The table lists the electron affinity and minimum direct gap of 10 films that contain oxygen. All values were calculated with PBEsol in GPAW 26.7.0. Geometry relaxation was done separately, using HSE06.

| crystal | crystal structure | film | electron affinity (eV) | minimum direct gap (eV) |
|---|---|---|---|---|
| Li2O(311) | antifluorite | 18.0 Å | 1.242 | 3.22 |
| YTaO4(110) | C2/c | 4.7 Å | 2.052 | 4.36 |
| GaHO2(010) | Pnma | 7.4 Å | 4.070 | 2.59 |
| TiO2(101) | I4_1/amd | 10.5 Å | 5.068 | 2.89 |
| ZrGe2O6(10-10) | P-31m | 12.7 Å | 4.367 | 2.81 |
| TaGaO4(010) | P2/c | 11.2 Å | 4.503 | 3.00 |
| BeO(101) | P4_2/mnm | 11.6 Å | 0.908 | 6.09 |
| TeO2(100) | P4_12_12 | 12.1 Å | 2.444 | 2.87 |
| SrTa2O6(11-20) | P-31m | 5.3 Å | 2.370 | 4.25 |
| HfGeO4(101) | I4_1/a | 13.2 Å | 2.805 | 3.51 |

In most cases, where the electron affinity is larger, the minimum direct gap is smaller. TiO2(101) goes against this. Its electron affinity is larger than that of GaHO2(010) (5.068 eV against 4.070 eV). Yet its minimum direct gap is larger (2.89 eV against 2.59 eV). The minimum direct gap spans from 2.59 eV for GaHO2(010) to 6.09 eV for BeO(101).